This table holds calculated density and lattice parameter a for 12 crystals of space group Pmm2 that contain selenium. The calculations used r2SCAN+rVV10 and were run in VASP. Unlike the other columns, the mean atomic mass follows from the formula alone and needs no calculation.

```
crystal,density (g/cm³),a (Å),mean atomic mass (u)
ZnCdSeS,5.1,4.0068,72
Cr2SeI2O,5.1,3.5718,75
Sn2SeS,5.6,4.1407,87
Sn4Se3S,5.8,4.1829,93
CdHgSeS,6.5,4.2551,106
CdHgTeSe,6.8,4.5003,130
TiNbW2Se8,7.3,3.3763,95
WMo3Se8,7.4,3.3091,92
HfNbW2Se8,8.0,3.4160,106
Ta2WMoSe8,8.2,3.3885,106
TaW2MoSe8,8.4,3.3478,106
ReW2MoSe8,8.6,3.2900,107
```

The density and the lattice parameter a tend to move in opposite directions in this set. Against this trend, CdHgTeSe has a lattice parameter a of 4.5003 Å, which is larger than the 3.5718 Å of Cr2SeI2O, although its density of 6.8 g/cm³ is higher than the 5.1 g/cm³ of Cr2SeI2O.

Another exception concerns CdHgSeS and ZnCdSeS: CdHgSeS has the higher density (6.5 g/cm³ against 5.1 g/cm³), yet its lattice parameter a of 4.2551 Å is larger than the 4.0068 Å of ZnCdSeS. The mean lattice parameter a is 3.3546 Å for the 6 crystals that contain tungsten and 4.1096 Å for all other crystals in the table. At the top of the lattice parameter a range is CdHgTeSe with 4.5003 Å, and at the bottom is ReW2MoSe8 with 3.2900 Å.